Survey of refractive indices at 589 nm with excitons in crystals that contain oxygen

Using VASP with HSE06+BSE, we computed the refractive indices at 589 nm with excitons for a set of 8 crystals that contain oxygen, listed in the table that follows. The crystal structures were relaxed beforehand with HSE06. The column with the mean atomic mass needs no calculation, since it follows from the chemical formula.

```
crystal,structure,"refractive index at 589 nm, with excitons",mean atomic mass (u)
GeO2,P4_12_12,1.77,35
AsNO,I2_12_12_1,2.03,35
ZnGeO3,R3c,2.04,37
LuSbO4,I4_1/a,2.09,60
BaSrO2,P-3m1,2.17,64
HfO2,Pca2_1,2.25,70
BaHf2PbO6,Imm2,2.39,80
SrHf2PbO6,Imm2,2.42,75
```

Crystals with a higher refractive index at 589 nm with excitons mostly have a higher mean atomic mass as well, though the trend is not strict. Not every crystal fits, though. SrHf2PbO6 has a refractive index at 589 nm with excitons of 2.42 against 2.39 for BaHf2PbO6, but its mean atomic mass, at 75 u, is lower than the 80 u of BaHf2PbO6. Splitting the table helps here: crystals that contain hafnium (3 of them) average 2.35 in refractive index at 589 nm with excitons, the remaining ones 2.02.